Using VASP with rev-vdW-DF2, the maximum atomic spin moment, mean nearest-neighbour distance and formation energy were calculated for 13 crystals of space group Pmm2, and the table below gives the values. The mean atomic mass follows from the chemical formula alone and is not a result of the calculations.

| crystal | max. spin moment of an atom (μB) | mean atomic mass (u) | mean nearest-neighbour distance (Å) | formation energy (eV/atom) |
|---|---|---|---|---|
| MnFeAsCl | 2.459 | 55.3 | 2.376 | -0.1113 |
| MnCuTeSe | 3.310 | 81.3 | 2.485 | -0.1521 |
| Cr2SbIBr2 | 3.369 | 85.4 | 2.591 | -0.3864 |
| Cr2AsIBr2 | 3.176 | 77.6 | 2.534 | -0.4165 |
| Cr2PIBr2 | 3.211 | 70.3 | 2.492 | -0.4255 |
| Ni2SBr2O | 0.372 | 54.2 | 2.213 | -0.5386 |
| Mn2SeI2O | 3.843 | 76.4 | 2.420 | -0.7050 |
| Cr4Se3Cl4O | 3.101 | 50.2 | 2.328 | -0.8967 |
| Cr4S3Br4O | 2.992 | 53.3 | 2.347 | -0.9660 |
| AlCoSb2O6 | 2.779 | 42.5 | 1.906 | -1.6888 |
| AlFeBi2O6 | 3.898 | 59.7 | 1.947 | -1.8148 |
| VCrCl2O2 | 2.881 | 34.3 | 2.088 | -1.8367 |
| LaCoSO2 | 0.164 | 52.4 | 2.081 | -1.9702 |

With 3.898 μB, AlFeBi2O6 shows the largest maximum atomic spin moment of the set, whereas LaCoSO2, at 0.164 μB, shows the smallest maximum atomic spin moment. On the whole, a larger maximum atomic spin moment goes with a higher mean atomic mass in this table. Compared with MnFeAsCl, Cr4Se3Cl4O has the larger maximum atomic spin moment (3.101 μB against 2.459 μB). Even so, its mean atomic mass is lower: 50.2 u against 55.3 u.